**Electron affinity, band gap and ionisation energy for a set of films with (11-20) faces**

Each row is one of 12 films with (11-20) faces. The columns give the electron affinity, band gap and ionisation energy. These are calculated values, obtained with PBE+D3(BJ) in Quantum ESPRESSO 7.5. The crystal structures were relaxed with PBEsol before these calculations.

| crystal | crystal structure | film | electron affinity (eV) | band gap (eV) | ionisation energy (eV) |
|---|---|---|---|---|---|
| CdS(11-20) | wurtzite | 10.3 Å | 4.3 | 1.782 | 6.0 |
| Cd2SeS(11-20) | P3m1 | 8.4 Å | 4.2 | 1.751 | 5.9 |
| MgTe(11-20) | wurtzite | 20.5 Å | 3.2 | 2.608 | 5.8 |
| Li2Ga2S3O(11-20) | – | 8 Å, O at the surface | 3.5 | 2.288 | 5.8 |
| Al2GaAs2P(11-20) | P3m1 | 4.0 Å | 3.7 | 1.870 | 5.6 |
| Al2AsP(11-20) | R3m | 5.9 Å | 5.1 | 0.310 | 5.4 |
| CdHg4Te4Se(11-20) | R3m | 9.1 Å | 4.2 | 0.725 | 5.0 |
| LaH2F(11-20) | P6/mmm | 4.1 Å | 1.7 | 3.198 | 4.8 |
| GaInSbN(11-20) | P3m1 | 7.7 Å | 4.3 | 0.199 | 4.5 |
| Ca2SbBr(11-20) | P-6m2 | 10.6 Å | 3.2 | 1.239 | 4.4 |
| BaCa2S3(11-20) | P-3m1 | 8.3 Å | 2.0 | 2.214 | 4.2 |
| BaSrZnAs2(11-20) | P3m1 | 8.7 Å | 2.8 | 0.905 | 3.7 |

The largest electron affinity belongs to Al2AsP(11-20) (5.1 eV). The smallest electron affinity belongs to LaH2F(11-20) (1.7 eV). Sorting by band gap roughly reverses the order by electron affinity. Crystals with a larger band gap mostly have a smaller electron affinity.

The trend does not hold for Al2GaAs2P(11-20) and BaSrZnAs2(11-20). Band gap: 1.870 eV for Al2GaAs2P(11-20), 0.905 eV for BaSrZnAs2(11-20). Electron affinity: 3.7 eV for Al2GaAs2P(11-20), 2.8 eV for BaSrZnAs2(11-20). So Al2GaAs2P(11-20) has the larger band gap, but its electron affinity is larger. Of the crystals listed, 3 contain cadmium. On average their electron affinity is 4.2 eV. The other crystals average 3.3 eV.